# Computed effective electron mass and minimum direct gap for crystals that contain potassium

Below are 6 crystals that contain potassium with their effective electron mass and minimum direct gap. All values were calculated with optB88-vdW in CP2K. The structures had already been relaxed with r2SCAN before any of these calculations.

```json
[
  {"crystal": "K3Sb2Cl9 (P321)", "electron mass (mₑ)": 0.97, "minimum direct gap (eV)": 2.666},
  {"crystal": "K2TaNbO6 (Cm)", "electron mass (mₑ)": 0.60, "minimum direct gap (eV)": 2.410},
  {"crystal": "Rb2KInF6 (Fm-3m)", "electron mass (mₑ)": 0.56, "minimum direct gap (eV)": 5.594},
  {"crystal": "Rb2KScF6 (Fm-3m)", "electron mass (mₑ)": 0.52, "minimum direct gap (eV)": 6.614},
  {"crystal": "Rb2KAlF6 (Fm-3m)", "electron mass (mₑ)": 0.49, "minimum direct gap (eV)": 6.804},
  {"crystal": "KHgS (C2/m)", "electron mass (mₑ)": 0.33, "minimum direct gap (eV)": 1.067}
]
```

Of all the crystals here, K3Sb2Cl9 has the largest effective electron mass (0.97 mₑ) and KHgS the smallest (0.33 mₑ). There is no obvious link between the effective electron mass and the minimum direct gap here.

The calculations don't establish that all of these crystals can be made. Some are purely hypothetical.